## Calculated lattice parameter b, net spin moment per atom and volume per atom for crystals of space group Fmmm that contain carbon

The table contains 12 crystals of space group Fmmm that contain carbon together with their lattice parameter b, net spin moment per atom and volume per atom, which were calculated with PBE in VASP.

| crystal | b (Å) | net moment per atom (μB) | volume per atom (Å³) |
|---|---|---|---|
| SrCo2CO | 8.632 | 0.031 | 15.83 |
| Co2PbCO | 8.641 | 0.044 | 15.53 |
| Sr5Co14C10 | 9.110 | 0.000 | 10.99 |
| Y3Mn8C6 | 9.319 | 0.000 | 11.14 |
| Sr3Co8C6 | 9.516 | 0.192 | 11.22 |
| La3Ni8B4C2 | 9.554 | 0.000 | 12.11 |
| Y3Fe4Os4C6 | 9.590 | 0.000 | 12.16 |
| Ca2Co5C4 | 9.606 | 0.036 | 10.78 |
| Ca2FeRh4C4 | 9.749 | 0.041 | 12.72 |
| La3Fe2Ru6C6 | 9.866 | 0.000 | 12.80 |
| La2Mn5C4 | 10.101 | 0.430 | 11.91 |
| La2Ni2Rh3C4 | 10.369 | 0.000 | 13.23 |

Within this set of crystals, volume per atom and lattice parameter b showed no clear connection.